**Calculated lattice parameter a, lattice parameter b and density of crystals of space group Amm2**

This table covers 6 crystals of space group Amm2. For each crystal it gives the lattice parameter a, lattice parameter b and density. The values come from calculations with PBEsol+D3 in GPAW.

```
crystal      a (Å)  b (Å)  density (g/cm³)
SiGe6Pb     4.0781   8.19             5.74
AlB3Sb4     3.8101   7.75             5.60
AlB3As4     3.5015   7.11             4.74
Al2Ga2AsP3  3.8965   7.79             3.60
AlB3N4      2.6786   5.40             3.44
AlB3P4      3.3284   6.77             2.80
```

The largest lattice parameter a in the table belongs to SiGe6Pb, at 4.0781 Å. The smallest belongs to AlB3N4, at 2.6786 Å. The order by lattice parameter b matches the order by lattice parameter a exactly.